For 7 crystals that contain nickel, the table gives the formation energy and volume per atom. The values come from calculations with PBE, carried out in VASP 6.6.1. The column of mean atomic masses is taken from the formulas rather than computed.

| crystal | formation energy (eV/atom) | mean atomic mass (u) | volume per atom (Å³) |
|---|---|---|---|
| Ni2Cu4Pt (R3m) | -0.005 | 81 | 12.4 |
| Er3Hf6NiMo4 (P6_3/mmc) | -0.082 | 144 | 20.9 |
| SmNi4As12 (Im-3) | -0.277 | 76 | 18.1 |
| GaNi6SnP (P-6) | -0.351 | 64 | 12.6 |
| Sm11In9Ni4 (Cmmm) | -0.512 | 122 | 25.1 |
| Mn3NiP2 (Pmc2_1) | -0.538 | 48 | 11.6 |
| HoAl3Ni2 (P6/mmm) | -0.660 | 61 | 15.8 |

At -0.005 eV/atom, the formation energy of Ni2Cu4Pt is the highest in the table. At the other end stands HoAl3Ni2, with -0.660 eV/atom. The mean atomic mass broadly follows the formation energy. Compare SmNi4As12 with Sm11In9Ni4. The formation energy is -0.277 eV/atom for SmNi4As12 and -0.512 eV/atom for Sm11In9Ni4. The mean atomic mass, however, is 76 u for SmNi4As12 and 122 u for Sm11In9Ni4, so it is lower for SmNi4As12.

Measured volumes are usually slightly smaller than those from PBE. Measured densities are correspondingly slightly higher.